**Crystals that contain zirconium and their formation energy and mean nearest-neighbour distance**

Here we collect the formation energy and mean nearest-neighbour distance of 10 crystals that contain zirconium. The values come from calculations with r2SCAN, run in VASP.

```
crystal           formation energy (eV/atom)  mean nearest-neighbour distance (Å)
ZrTiNb4N6 (C2)                       -1.4525                                 2.16
Zr7NiSi8 (Pm)                        -0.7877                                 2.56
ZrTi4N5 (R-3m)                       -1.9452                                 2.14
Zr2TaC3 (P-3m1)                      -0.9933                                 2.29
ZrAl3 (I4/mmm)                       -0.5309                                 2.83
Zr2SiGe (C2/m)                       -0.6095                                 2.72
ZrSe2 (Pca2_1)                       -1.4341                                 2.66
Zr3GeO8 (P4/mmm)                     -3.0236                                 2.17
ZrZnSi (P-62m)                       -0.5543                                 2.57
Zr3Ge3N8 (C2)                        -0.8718                                 1.89
```

In most cases, a higher formation energy comes with a larger mean nearest-neighbour distance. An exception is Zr3Ge3N8. Its formation energy of -0.8718 eV/atom is higher than the -3.0236 eV/atom of Zr3GeO8. Its mean nearest-neighbour distance of 1.89 Å is smaller than the 2.17 Å of Zr3GeO8. We can split the table in two. The 3 crystals that contain silicon average -0.6505 eV/atom in formation energy. The others average -1.4645 eV/atom.